### Worked example: maximum gap near the Fermi level and maximum atomic spin moment of tellurium-doped crystals

The table below lists the maximum gap near the Fermi level and maximum atomic spin moment of 11 tellurium-doped crystals, all calculated with PBE+D3(BJ) in VASP.

```
crystal     crystal structure                                                                defect  max. gap near the Fermi level (eV)  max. spin moment of an atom (μB)
GaSBr                    Pmmn                                            Te-doped, cell of 24 atoms                                0.42                             0.413
NbCl4                    C2/m                                            Te-doped, cell of 30 atoms                                0.61                             0.350
SbSBr                    Pnma                                            Te-doped, cell of 24 atoms                                0.92                             0.332
SbSI                     Pnma                                            Te-doped, cell of 24 atoms                                1.02                             0.337
ScCl3                     R-3  Te-doped, +1.5% biaxial strain in the (0001) plane, cell of 32 atoms                                1.43                             0.445
ZrHfCl8                    P2                                            Te-doped, cell of 30 atoms                                1.50                             0.438
MgCdI2Br2                Pmm2                                            Te-doped, cell of 24 atoms                                1.51                             0.434
SnPb2I4Br2               P3m1                                            Te-doped, cell of 36 atoms                                1.60                             0.265
SnPb2I6                 P-3m1                                            Te-doped, cell of 36 atoms                                1.74                             0.230
SbBr3                    C2/m                                            Te-doped, cell of 32 atoms                                1.79                             0.407
MgBr2               CdI2 type  Te-doped, −0.5% biaxial strain in the (0001) plane, cell of 27 atoms                                3.14                             0.381
```

No crystal in the table exceeds Te-doped ScCl3 in maximum atomic spin moment (0.445 μB), and none falls below Te-doped SnPb2I6 (0.230 μB). For these crystals, the maximum atomic spin moment and the maximum gap near the Fermi level appear to vary independently of each other. Split the table into the 4 crystals that contain iodine and the rest. The mean maximum atomic spin moment is 0.317 μB in the first group and 0.395 μB in the second. Although Te-doped GaSBr and Te-doped SbBr3 agree closely in maximum atomic spin moment (0.413 μB and 0.407 μB), the maximum gap near the Fermi level of Te-doped GaSBr is 0.42 eV and that of Te-doped SbBr3 is 1.79 eV.